## Maximum atomic spin moment and maximum gap near the Fermi level in a set of point defects in crystals that contain oxygen

Below you'll find maximum atomic spin moment and maximum gap near the Fermi level of 18 point defects in crystals that contain oxygen, as calculated with r2SCAN in GPAW 26.7.0.

```
crystal  crystal structure                                     defect  max. spin moment of an atom (μB)  max. gap near the Fermi level (eV)
Fe3PO7                 R3m  O vacancy (3-fold site), cell of 32 atoms                             4.071                                 0.7
HfVO4               Pmn2_1         V-on-Hf antisite, cell of 24 atoms                             1.404                                 0.8
Ba2CoO4               Pnma  O vacancy (5-fold site), cell of 27 atoms                             3.031                                 0.8
PbTiO3                P4mm                                   16.7% In                             0.294                                 1.0
MgZnO2                  Cm                                   11.1% Cu                             0.679                                 1.1
AlCuO2                R-3m                 Au-doped, cell of 28 atoms                             0.787                                 1.1
Na2TaO3               C2/m                 Pb-doped, cell of 36 atoms                             0.144                                 1.3
MoPO5                 P4/n                                      10% N                             0.843                                 1.4
SrAu2O4             I4_1/a          Au interstitial, cell of 29 atoms                             0.160                                 1.5
MgCr2O4           I4_1/amd                O vacancy, cell of 27 atoms                             2.848                                 1.9
KNbO3                  R3m                 Zr-doped, cell of 35 atoms                             0.054                                 2.6
NaReO4              I4_1/a           H interstitial, cell of 25 atoms                             0.619                                 2.7
K3NbO8               I-42m  K vacancy (8-fold site), cell of 23 atoms                             0.082                                 3.0
HfTi3O8                 P2                 Nb-doped, cell of 24 atoms                             0.291                                 3.1
KNO3                   R3m                 Ba-doped, cell of 35 atoms                             0.078                                 3.4
HfO2                Pca2_1                  H-doped, cell of 24 atoms                             0.166                                 3.4
LiTaO3                 R-3                                      25% W                             0.655                                 3.6
ZrHfO4                Pban                 In-doped, cell of 24 atoms                             0.052                                 4.5
```

For the O vacancy in Fe3PO7 the maximum gap near the Fermi level is 0.7 eV, the smallest in the set, whereas In-doped ZrHfO4 reaches 4.5 eV, the largest. Crystals with a larger maximum atomic spin moment mostly have a smaller maximum gap near the Fermi level, though not in every case. Compare the O vacancy in MgCr2O4 with PbTiO3 with 16.7% In: the O vacancy in MgCr2O4 has the larger maximum atomic spin moment, 2.848 μB against 0.294 μB, while its maximum gap near the Fermi level of 1.9 eV is larger than the 1.0 eV of PbTiO3 with 16.7% In. The 4 crystals that contain hafnium have a mean maximum gap near the Fermi level of 3.0 eV, the others one of 1.9 eV.